The table below lists the longitudinal speeds of sound of 12 crystals that contain zinc, which I calculated with MACE-MPA-0 in MACE. I took the mean atomic mass directly from the formula, as it did not come out of the calculations. The calculations did not establish that every crystal here can be made. Several are known only on paper.

```
crystal             longitudinal speed of sound (km/s)  mean atomic mass (u)
ZnIn4CdS8 (F-43m)                                4.629                 63.82
Mn6ZnHgCN (P4/mmm)                               5.198                 62.16
Mg4ZnCdAs4 (Pm)                                  4.036                 57.47
MgZn2HgO4 (Pm)                                   4.715                 52.46
ZnTe2O5 (Pbcn)                                   4.148                 50.07
Zn3SiGe2P6 (C2)                                  5.701                 46.28
NaZnP (P4/nmm)                                   4.744                 39.78
MgZnSnO4 (Pmc2_1)                                6.046                 38.91
Zn2SiSnO6 (R3)                                   7.390                 37.35
MgZn4O5 (Imm2)                                   6.119                 36.58
Mg2ZnCdO4 (C2/m)                                 6.438                 36.30
Mg5ZnO6 (Cmmm)                                   8.513                 23.57
```

Crystals with a higher mean atomic mass mostly had a lower longitudinal speed of sound. This did not hold for Mn6ZnHgCN compared with ZnTe2O5. With a higher mean atomic mass of 62.16 u against 50.07 u, Mn6ZnHgCN still had a higher longitudinal speed of sound, 5.198 km/s against 4.148 km/s.